**Overview of birefringence and effective hole mass in crystals of space group P3m1**

This page collects the birefringence and effective hole mass of 14 crystals of space group P3m1, as calculated with PBEsol in VASP.

| crystal | birefringence, extraordinary less ordinary index | hole mass (mₑ) |
|---|---|---|
| MgZn5S6 | −0.0161 | 0.5 |
| Ba3SrTaNbO9 | −0.0932 | 1.7 |
| YAlO3 | −0.0822 | 1.3 |
| Zn2BeS3 | 0.0238 | 0.4 |
| ScGaO3 | −0.2682 | 1.1 |
| LaLuO3 | −0.0350 | 1.1 |
| Zr2HfPb3O9 | −0.0523 | 0.8 |
| BaTiO3 | −0.0595 | 3.6 |
| GeC5 | 0.0254 | 0.5 |
| Mg6SeS5 | 0.0044 | 0.7 |
| La2LuYO6 | −0.0350 | 3.6 |
| Cs3BiSbBr9 | −0.0055 | 1.1 |
| Al2GaN3 | −0.0045 | 0.7 |
| LuAl3N4 | −0.0674 | 0.9 |

The birefringence is highest for GeC5 and lowest for ScGaO3, at 0.0254 and -0.2682 respectively. Broadly speaking, crystals whose birefringence is higher mostly have a smaller effective hole mass. This does not hold for La2LuYO6 and ScGaO3. The birefringence of La2LuYO6 is higher (-0.0350 against -0.2682), but its effective hole mass of 3.6 mₑ is larger than the 1.1 mₑ of ScGaO3. Taking only the 7 crystals that contain oxygen, the mean birefringence is -0.0893. For the others it is -0.0057.